## Table of lattice parameter b, minimum optical phonon frequency, shear modulus and lattice parameter a for crystals of space group Cmmm that contain fluorine

For 6 crystals of space group Cmmm that contain fluorine, the table reports the lattice parameter b, minimum optical phonon frequency, shear modulus and lattice parameter a as calculated with MACE-MPA-0 in MACE.

| crystal | b (Å) | min. optical phonon at Γ (cm⁻¹) | shear modulus (GPa) | a (Å) |
|---|---|---|---|---|
| MgPdF4 | 6.897 | 64 | 31.53 | 6.939 |
| CrCoCl2F2 | 8.310 | 107 | 25.60 | 6.824 |
| CoNiF4 | 6.715 | 66 | 40.29 | 6.728 |
| Mg3FeF8 | 6.694 | 95 | 44.33 | 6.676 |
| Mg3CoF8 | 6.659 | 97 | 46.44 | 6.660 |
| MgNiF4 | 6.646 | 83 | 49.01 | 6.648 |

Ranked by shear modulus, the crystals stand in precisely the opposite sequence to their ranking by lattice parameter b. At 8.310 Å, the lattice parameter b of CrCoCl2F2 is the largest in the table. The smallest lattice parameter b belongs to MgNiF4, with 6.646 Å.